Calculated change in volume per atom and distance to the site's neighbours for niobium-doped crystals that contain oxygen

The values in this table are change in volume per atom and distance to the site's neighbours for 9 niobium-doped crystals that contain oxygen, calculated in the unnamed code at the r2SCAN+D3(BJ) level.

| crystal | crystal structure | defect | change in volume (%) | mean distance to neighbours (Å) |
|---|---|---|---|---|
| Sr2HfTiO6 | I4/m | Nb-doped, cell of 40 atoms | −0.5 | 2.0001 |
| Zr3TiO8 | I-42m | Nb-doped, cell of 48 atoms | −0.3 | 1.9821 |
| Zr3HfO8 | P-4m2 | Nb-doped, cell of 48 atoms | −0.3 | 2.0037 |
| K3TaO8 | I-42m | Nb-doped, cell of 48 atoms | 0.0 | 2.0282 |
| YTaO4 | C2/c | Nb-doped, cell of 24 atoms | 0.0 | 1.8925 |
| Ba2ZrTiO6 | Fm-3m | Nb-doped, cell of 40 atoms | 1.2 | 1.9960 |
| LiTaO3 | R3c | Nb-doped, cell of 40 atoms | 1.5 | 2.1815 |
| HfTiO4 | I-4m2 | Nb-doped, cell of 30 atoms | 1.5 | 1.9963 |
| GeO2 | P4_12_12 | Nb-doped, cell of 24 atoms | 6.1 | 1.8703 |

I could not see any consistent connection between the distances to the site's neighbours and the changes in volume per atom in this set. The change in volume per atom is largest for Nb-doped GeO2, with 6.1 %, and smallest for Nb-doped Sr2HfTiO6, with −0.5 %.